The table below lists the substitution energy, distance to the site's neighbours and change in volume per atom of 12 chlorine-doped crystals, all calculated with SevenNet-l3i5 in SevenNet 0.13.0.

| crystal | crystal structure | defect | substitution energy (eV) | mean distance to neighbours (Å) | change in volume (%) |
|---|---|---|---|---|---|
| SrCaIr3O8 | R3m | Cl-doped, cell of 26 atoms | 2.0 | 2.3609 | 3.4 |
| TaNbC2 | P-3m1 | Cl-doped, cell of 32 atoms | 1.2 | 2.3788 | 2.1 |
| LaTe | rock salt | Cl-doped, cell of 32 atoms | 0.1 | 3.0919 | -1.6 |
| NaF | rock salt | Cl-doped, cell of 32 atoms | 2.6 | 2.5787 | 5.6 |
| SrTiO3 | P4/mbm | Cl-doped, cell of 30 atoms | 3.3 | 2.3738 | 4.3 |
| IrRuO4 | Cmmm | Cl-doped, −1.5% biaxial strain in the (100) plane, cell of 24 atoms | 1.8 | 2.1706 | 1.6 |
| YScO3 | R32 | Cl-doped, cell of 30 atoms | 3.4 | 2.6820 | 4.6 |
| Pb2TeS | R-3m | Cl-doped, cell of 28 atoms | -0.7 | 3.2071 | 1.5 |
| CaF2 | fluorite | Cl-doped, cell of 48 atoms | 3.4 | 2.6431 | 2.8 |
| TiC | rock salt | Cl-doped, cell of 54 atoms | -0.5 | 2.3241 | 1.3 |
| PtIrO4 | Cmmm | Cl-doped, cell of 24 atoms | 2.6 | 2.1867 | 3.2 |
| CoSbS | P2_13 | Cl-doped, cell of 48 atoms | 0.7 | 2.4936 | 0.4 |

On average, the substitution energy is 2.6 eV for the 5 crystals that contain oxygen and 1.0 eV for the remaining ones. As a rule of thumb, the substitution energy follows the change in volume per atom here. A crystal whose change in volume per atom is larger mostly has a substitution energy that is higher. Compare Cl-doped NaF and Cl-doped CaF2: the change in volume per atom is larger for Cl-doped NaF (5.6 %, against 2.8 %), while the substitution energy is lower (2.6 eV, against 3.4 eV). The defects considered here are neutral, and their energies refer to atoms exchanged with the pure elements.